# A table of volume per atom, formation energy and Young's modulus for crystals that contain potassium

Here are the volume per atom, formation energy and Young's modulus I calculated for 14 crystals that contain potassium, using PBEsol as implemented in the unnamed code.

\begin{tabular}{lrrrr}
\hline
crystal & structure & volume per atom (Å³) & formation energy (eV/atom) & Young's modulus (GPa) \\
\hline
KLaZrO4 & P4/nmm & 15.7 & -3.104 & 108.25 \\
KSrTi2O6 & P4/mmm & 11.9 & -2.799 & 259.72 \\
KBaTi2O6 & Fm-3m & 12.3 & -2.775 & 249.29 \\
K2Na3F5 & I4/mmm & 15.3 & -2.661 & 55.80 \\
RbKBi2F8 & P2/m & 17.6 & -2.577 & 57.95 \\
KBaV2O6 & Fm-3m & 11.3 & -2.534 & 310.79 \\
K2ZrRuO6 & Fm-3m & 12.6 & -1.994 & 251.02 \\
KLi2AsO4 & I-42m & 12.4 & -1.871 & 82.09 \\
CsK3Tl4O4 & P1 & 24.5 & -0.973 & 29.62 \\
CsKTl2O2 & P-1 & 25.7 & -0.973 & 27.15 \\
KInS2 & I4/mcm & 24.8 & -0.950 & 38.53 \\
KBeN & Cmce & 13.4 & -0.553 & 108.10 \\
K4CdAs2 & R-3m & 37.4 & -0.395 & 20.11 \\
K4PdPt & R-3m & 36.1 & 0.174 & 17.88 \\
\hline
\end{tabular}

The formation energy tends to move opposite to the Young's modulus, in the sense that crystals whose Young's modulus is higher mostly have a lower formation energy. Not every pair fits, though. KBaV2O6 has a Young's modulus of 310.79 GPa and KLaZrO4 one of 108.25 GPa, so KBaV2O6 is the one with the higher Young's modulus, and still its formation energy of −2.534 eV/atom is higher than the −3.104 eV/atom of KLaZrO4. If you separate out the 8 crystals that contain oxygen, their mean formation energy is −2.128 eV/atom, against −1.160 eV/atom for the remaining ones. For KLaZrO4 and KBeN the Young's modulus is nearly the same, 108.25 GPa against 108.10 GPa, whereas the formation energy differs markedly, −3.104 eV/atom against −0.553 eV/atom. These calculations do not settle whether each of these crystals can be made, and some of them exist only on paper.